### Computed elastic constant C12, mean nearest-neighbour distance and elastic constant C11 in crystals that contain sodium

The following 7 crystals that contain sodium are listed with their elastic constant C12, mean nearest-neighbour distance and elastic constant C11, as calculated with PBE in the program GPAW.

```
crystal    structure  C12 (GPa)  mean nearest-neighbour distance (Å)  C11 (GPa)
Na2NiF6        Fm-3m         19                                 2.01       45.4
NaBr       CsCl type          1                                 3.23       61.7
RbNaAu2      Heusler         12                                 3.40       25.1
NaNbO3        P4/mbm         63                                 2.10      214.2
NaLiS2      P6_3/mmc         24                                 2.45       56.3
NaCaLaBr6       P312         15                                 2.96       30.6
RbNaHI          P4mm          5                                 2.68       23.4
```

Crystals with a larger mean nearest-neighbour distance tend to have a lower elastic constant C12. The trend does not hold everywhere. Compared with NaBr, RbNaAu2 has a larger mean nearest-neighbour distance (3.40 Å against 3.23 Å), but its elastic constant C12 is higher (12 GPa against 1 GPa). Among these crystals, the mean nearest-neighbour distance is largest for RbNaAu2 and smallest for Na2NiF6, at 3.40 Å and 2.01 Å respectively.